Calculated maximum shift of a host atom and outward shift of the neighbours of point defects in crystals that contain silicon

The table lists the maximum shift of a host atom and outward shift of the neighbours of 14 point defects in crystals that contain silicon, calculated with Tersoff in LAMMPS.

```json
[
  {"crystal": "Si", "crystal structure": "R-3", "defect": "Si vacancy (site 1 of 2), cell of 31 atoms", "max. shift of a host atom (Å)": 0.56, "mean outward shift of neighbours (Å)": 0.282},
  {"crystal": "Si2Ge", "crystal structure": "C2/m", "defect": "Si vacancy (site 4 of 4), cell of 35 atoms", "max. shift of a host atom (Å)": 0.24, "mean outward shift of neighbours (Å)": 0.205},
  {"crystal": "Si7Ge", "crystal structure": "P-43m", "defect": "Ge vacancy, cell of 31 atoms", "max. shift of a host atom (Å)": 0.20, "mean outward shift of neighbours (Å)": 0.205},
  {"crystal": "SiC", "crystal structure": "wurtzite", "defect": "Si-on-C antisite, −0.75% biaxial strain in the (0001) plane, cell of 36 atoms", "max. shift of a host atom (Å)": 0.18, "mean outward shift of neighbours (Å)": 0.123},
  {"crystal": "Si7Ge5", "crystal structure": "P3m1", "defect": "Ge-on-Si antisite (site 2 of 7), cell of 36 atoms", "max. shift of a host atom (Å)": 0.04, "mean outward shift of neighbours (Å)": 0.035},
  {"crystal": "Si9Ge", "crystal structure": "Cm", "defect": "Ge-on-Si antisite (site 7 of 9), cell of 30 atoms", "max. shift of a host atom (Å)": 0.04, "mean outward shift of neighbours (Å)": 0.034},
  {"crystal": "Si7Ge3", "crystal structure": "Cm", "defect": "Ge-on-Si antisite (site 4 of 7), cell of 30 atoms", "max. shift of a host atom (Å)": 0.03, "mean outward shift of neighbours (Å)": 0.034},
  {"crystal": "Si5Ge3", "crystal structure": "Cm", "defect": "Ge-on-Si antisite (site 2 of 5), cell of 32 atoms", "max. shift of a host atom (Å)": 0.03, "mean outward shift of neighbours (Å)": 0.033},
  {"crystal": "SiGe3", "crystal structure": "R3m", "defect": "Ge-on-Si antisite, cell of 28 atoms", "max. shift of a host atom (Å)": 0.03, "mean outward shift of neighbours (Å)": 0.033},
  {"crystal": "SiGe", "crystal structure": "P3m1", "defect": "Ge-on-Si antisite (next to 1 Ge and 3 Si), cell of 24 atoms", "max. shift of a host atom (Å)": 0.04, "mean outward shift of neighbours (Å)": 0.031},
  {"crystal": "SiGe7", "crystal structure": "P3m1", "defect": "Si-on-Ge antisite (site 5 of 7), cell of 32 atoms", "max. shift of a host atom (Å)": 0.03, "mean outward shift of neighbours (Å)": -0.029},
  {"crystal": "Si3Ge", "crystal structure": "P3m1", "defect": "Si vacancy (site 8 of 9), cell of 35 atoms", "max. shift of a host atom (Å)": 0.58, "mean outward shift of neighbours (Å)": -0.061},
  {"crystal": "SiO2", "crystal structure": "P3_121", "defect": "O vacancy, cell of 26 atoms", "max. shift of a host atom (Å)": 0.54, "mean outward shift of neighbours (Å)": -0.323},
  {"crystal": "Si3Ge7", "crystal structure": "Imm2", "defect": "Si vacancy (site 1 of 2), cell of 29 atoms", "max. shift of a host atom (Å)": 1.14, "mean outward shift of neighbours (Å)": -0.429}
]
```

In this table, outward shift of the neighbours and maximum shift of a host atom show no clear relation.